This table gathers calculated maximum atomic spin moment and maximum gap near the Fermi level for 10 point defects in crystals that contain selenium. The calculations were done in VASP 6.6.1 with PBE.

```
crystal     crystal structure                                                               defect  max. spin moment of an atom (μB)  max. gap near the Fermi level (eV)
Al2TeSe                     –                                    Sn-doped, sheet, cell of 36 atoms                             0.056                                1.51
Li4PbSe2I2             P4/mmm                                            S-doped, cell of 36 atoms                             0.060                                0.81
GeSnSe4                   I-4  In-doped, +1.5% biaxial strain in the (001) plane, cell of 30 atoms                             0.076                                1.37
TiGeSn2Se8                P-4                                           Ga-doped, cell of 24 atoms                             0.115                                0.91
Na3SbSe3                P2_13                                         Sb vacancy, cell of 27 atoms                             0.192                                0.91
GeSe2                    Fdd2                                                             8.33% Sb                             0.194                                0.68
Bi2SeO2                I4/mmm                                           Ti-doped, cell of 25 atoms                             0.603                                0.63
MoSe2                       –                           Mo-on-Se antisite, sheet, cell of 36 atoms                             1.596                                0.51
CrAgSeS                   R3m                                           Sb-doped, cell of 28 atoms                             2.903                                0.32
MnGa2Se4                I-42m                                     H interstitial, cell of 29 atoms                             4.175                                0.59
```

Crystals with a larger maximum gap near the Fermi level mostly have a smaller maximum atomic spin moment. Ga-doped TiGeSn2Se8 and S-doped Li4PbSe2I2 go against this. Although Ga-doped TiGeSn2Se8 has the larger maximum gap near the Fermi level of the two, 0.91 eV against 0.81 eV, its maximum atomic spin moment is larger, 0.115 μB against 0.060 μB. Sn-doped Al2TeSe has the largest maximum gap near the Fermi level here, 1.51 eV, while Sb-doped CrAgSeS has the smallest maximum gap near the Fermi level, 0.32 eV.